Below are 12 films that contain oxygen. For each one the table gives the electron affinity, minimum direct gap and ionisation energy, as calculated with HSE03 in the unnamed code. For the record, PBEsol was used to relax the crystal structures before these values were calculated.

| crystal | crystal structure | film | electron affinity (eV) | minimum direct gap (eV) | ionisation energy (eV) |
|---|---|---|---|---|---|
| ScInO3(11-20) | R3c | 8.1 Å | 4.12 | 3.230 | 7.355 |
| KLaTi2O6(100) | I-42m | 8.2 Å | 3.34 | 3.626 | 6.963 |
| AlBiO3(11-20) | R-3 | 7.6 Å | 3.08 | 3.648 | 6.696 |
| SnO2(010) | Pbca | 14.5 Å | 6.40 | 2.877 | 9.183 |
| Y2Si2O7(110) | C2/m | 5.4 Å | 2.02 | 5.065 | 7.068 |
| Sc2TiSiO7(010) | Cm | 4.3 Å | 1.51 | 4.828 | 6.145 |
| NbVO5(010) | Cm | 5.5 Å | 4.52 | 3.150 | 7.437 |
| SiGeO4(010) | Cmmm | 15.3 Å | 4.89 | 3.888 | 8.697 |
| ZrTiO4(100) | Pmn2_1 | 5.8 Å | 2.95 | 5.532 | 8.482 |
| MgCdO2(10-10) | R-3m | 3.6 Å | 4.05 | 1.446 | 5.499 |
| YNbO4(100) | P2_1 | 10.2 Å | 3.79 | 3.920 | 7.700 |
| ZnCdO2(11-20) | P3m1 | 5.1 Å | 4.19 | 2.286 | 6.472 |

- Of all entries, ZrTiO4(100) has the largest minimum direct gap at 5.532 eV, and MgCdO2(10-10) has the smallest minimum direct gap at 1.446 eV.
- Crystals with a larger electron affinity tend to have a smaller minimum direct gap, though there are exceptions.
- Counterexample: SiGeO4(010), electron affinity 4.89 eV, minimum direct gap 3.888 eV, against MgCdO2(10-10), electron affinity 4.05 eV, minimum direct gap 1.446 eV. The electron affinity is larger for SiGeO4(010), the minimum direct gap larger.
- A mean minimum direct gap of 4.662 eV applies to the 3 crystals that contain titanium, against 3.279 eV for all other entries.